In this example, UPET 0.3.1 and PET-MAD-S 1.6 were used to calculate the distance to the site's neighbours and change in volume per atom for 12 point defects in crystals that contain oxygen, and the results are collected in the table below.

```
crystal    crystal structure                      defect  mean distance to neighbours (Å)  change in volume (%)
SiGeSn2O8               Immm                      25% Bi                             2.13                  3.09
BaRuO3                  R-3m  Sb-doped, cell of 30 atoms                             1.99                  2.53
CdSnO3                  Pnma                    12.5% Bi                             2.13                  1.31
IrO2                    Pa-3                     6.25% F                             2.08                  1.14
Ag5Pb2O6               P-31m  Sb-doped, cell of 26 atoms                             2.01                  0.25
Ta3NbO8               P4/mmm  Sc-doped, cell of 48 atoms                             2.21                  0.17
ReMoO6                  P4mm   V-doped, cell of 32 atoms                             1.90                  0.01
K2NbBiO6               Fm-3m  Ta-doped, cell of 40 atoms                             1.98                 -0.08
In2O3                   R-3c                    12.5% Sn                             2.11                 -0.10
InAgSeO           I2_12_12_1                    12.5% Hg                             2.33                 -0.25
MgZnO2                  R-3m  Al-doped, cell of 28 atoms                             1.98                 -0.37
Ba2ZrTiO6               Amm2  Sr-doped, cell of 40 atoms                             2.89                 -0.66
```

- Among these crystals, Sr-doped Ba2ZrTiO6 has the largest distance to the site's neighbours (2.89 Å). The smallest value, 1.90 Å, is found for V-doped ReMoO6.
- Within this table, knowing the distance to the site's neighbours of a crystal does not help to predict its change in volume per atom in any clear way.
- Even with almost the same distance to the site's neighbours, 1.99 Å for Sb-doped BaRuO3 and 1.98 Å for Al-doped MgZnO2, these two crystals differ clearly in change in volume per atom, at 2.53 % and -0.37 %.